For 16 crystals of space group Immm that contain nitrogen, the table gives the density of states near the Fermi level and volume per atom as obtained from PBE calculations carried out with VASP 6.6.1.

```
crystal    DOS within 0.2 eV of the Fermi level (states/eV per atom)  volume per atom (Å³)
Zr2NbN3                                                         0.36                11.671
ZrNb2N3                                                         0.39                11.247
Ti4NbN5                                                         0.46                 9.849
Ti2NbN3                                                         0.44                10.008
HfTi4N5                                                         0.42                10.074
Zr2Hf3N5                                                        0.30                11.849
Zr2NbCN2                                                        0.35                11.919
In3Sb2N                                                         0.35                24.122
HfTi2CN2                                                        0.34                10.596
Zr3CN2                                                          0.29                12.458
Zr2MoN3                                                         0.43                11.479
In3P2N                                                          0.28                18.473
Nb5C2N3                                                         0.42                11.002
ZrTi2V2N5                                                       0.61                 9.820
Ti5CN4                                                          0.39                 9.702
Hf2NbN3                                                         0.31                11.395
```

The density of states near the Fermi level and the volume per atom run roughly against each other: a higher density of states near the Fermi level usually comes with a smaller volume per atom. Zr2MoN3 and HfTi2CN2 go against this trend. Zr2MoN3 has the higher density of states near the Fermi level of the two (0.43 states/eV per atom against 0.34 states/eV per atom), yet its volume per atom, 11.479 Å³, is larger than that of HfTi2CN2, 10.596 Å³.